## Calculated minimum direct gap, electron affinity and ionisation energy of films with (11-20) faces

For 12 films with (11-20) faces, minimum direct gap, electron affinity and ionisation energy were calculated with HSE06 using VASP 6.6.1. The results are given below. The crystal structures were relaxed with r2SCAN beforehand.

```
crystal          crystal structure             film  minimum direct gap (eV)  electron affinity (eV)  ionisation energy (eV)
CaCd2P2(11-20)               P-3m1            8.5 Å                    1.382                   3.257                    4.64
Sn3TeSeS(11-20)               P3m1            6.4 Å                    1.125                   3.865                    4.66
Pb2TeS(11-20)                 R-3m            4.4 Å                    2.273                   3.098                    5.18
Si(11-20)                      R-3  7.0 Å, H-capped                    2.102                   3.320                    5.24
GaInAs2(11-20)                 R3m            6.2 Å                    1.280                   4.402                    5.35
HgCdTe2(11-20)                 R3m            9.4 Å                    1.617                   3.946                    5.56
Zr2HfS6(11-20)               P-3m1            9.4 Å                    1.290                   4.576                    5.65
CuSiAsS(11-20)                 R3m            3.8 Å                    2.029                   3.830                    5.84
ScInO3(11-20)                 P3m1            6.7 Å                    3.388                   2.828                    6.11
InAgSe2(11-20)                R-3m            3.9 Å                    3.301                   3.284                    6.58
CaSb2O6(11-20)               P-31m           10.6 Å                    3.577                   4.784                    8.36
Al3GaO6(11-20)                 R-3            4.9 Å                    5.211                   3.377                    8.53
```

Of all entries, Al3GaO6(11-20) shows the highest ionisation energy (8.53 eV) and CaCd2P2(11-20) the lowest (4.64 eV). Crystals with a higher ionisation energy tend to have a larger minimum direct gap as well. Compared with Pb2TeS(11-20), Zr2HfS6(11-20) has a higher ionisation energy (5.65 eV against 5.18 eV) but a smaller minimum direct gap (1.290 eV against 2.273 eV), contrary to the tendency. Of the crystals listed, 3 contain oxygen. Their mean ionisation energy is 7.67 eV, against 5.41 eV for the others.